**Table of surface energy, work function and density of states near the Fermi level for films with (100) faces**

Using LDA as implemented in SIESTA, the surface energy, work function and density of states near the Fermi level of 16 films with (100) faces were calculated. The results are shown below.

| crystal | crystal structure | film | surface energy (J/m²) | work function (eV) | DOS within 0.2 eV of the Fermi level (states/eV per atom) |
|---|---|---|---|---|---|
| NbW(100) | Cmmm | 8.0 Å | 3.8 | 3.610 | 0.98 |
| FeNi(100) | Pmmn | 7.5 Å | 3.3 | 4.139 | 1.11 |
| Ni6Pt(100) | C2/m | 5.0 Å | 3.3 | 4.759 | 1.82 |
| NbNi3(100) | Pmmn | 6.3 Å | 2.9 | 4.631 | 0.48 |
| FeCoNi(100) | C2/m | 11.9 Å | 2.8 | 5.103 | 1.41 |
| WP(100) | Pnma | 5.7 Å | 2.7 | 5.106 | 0.55 |
| LiZrSiP(100) | P4/nmm | 5.3 Å | 2.3 | 4.014 | 0.71 |
| TiAl3(100) | I4/mmm | 3.8 Å | 2.1 | 4.035 | 1.09 |
| PtIrGe2(100) | Pmn2_1 | 7.3 Å | 2.1 | 4.861 | 0.56 |
| Sc2Ni2Sn(100) | P4/mbm | 10.5 Å | 1.9 | 2.938 | 0.55 |
| NbWO4(100) | Cmmm | 3.5 Å | 1.9 | 6.103 | 0.56 |
| Al8Co3(100) | C2/m | 12.1 Å | 1.3 | 4.000 | 0.38 |
| ZrHfAs4(100) | Pmn2_1 | 3.6 Å | 1.2 | 4.539 | 0.25 |
| InAu3(100) | Pmmn | 4.7 Å | 1.2 | 5.166 | 0.37 |
| BaNiAgP2(100) | I-4m2 | 4.1 Å | 1.0 | 4.465 | 0.69 |
| PdBiSb(100) | P-1 | 8.0 Å | 0.9 | 4.665 | 0.51 |

The work function does not follow the surface energy in any clear way here. The work function ranges from 2.938 eV for Sc2Ni2Sn(100) to 6.103 eV for NbWO4(100).